Table of density and volume per atom for crystals of space group I4mm

For 11 crystals of space group I4mm, the density and volume per atom were calculated with CHGNet 0.3.0 using the chgnet package and are given below. The mean atomic mass listed in the table is obtained from the formula alone.

| crystal | density (g/cm³) | mean atomic mass (u) | volume per atom (Å³) |
|---|---|---|---|
| LaPtSi3 | 7.5 | 83.65 | 18.50 |
| Sr3HfTiO7 | 5.9 | 50.10 | 14.19 |
| WPbO5 | 5.5 | 67.29 | 20.31 |
| PrAl3Cu | 4.9 | 57.08 | 19.36 |
| WGeO5 | 4.8 | 48.07 | 16.62 |
| TaSbO5 | 4.8 | 54.67 | 18.96 |
| WSnO5 | 4.8 | 54.65 | 19.05 |
| RbLaTiO4 | 4.6 | 48.03 | 17.16 |
| WMoO5 | 4.6 | 51.40 | 18.46 |
| WSiO5 | 4.6 | 41.70 | 15.07 |
| TiWO5 | 4.2 | 44.53 | 17.73 |

As a rule, crystals whose volume per atom is larger also have a higher mean atomic mass. An exception is formed by TiWO5 and Sr3HfTiO7: TiWO5 has the larger volume per atom (17.73 Å³ against 14.19 Å³), yet its mean atomic mass is lower (44.53 u against 50.10 u). A steady rise of the volume per atom is found along the series WSiO5 15.07 Å³, WGeO5 16.62 Å³, WSnO5 19.05 Å³, WPbO5 20.31 Å³, where only one element changes down a group.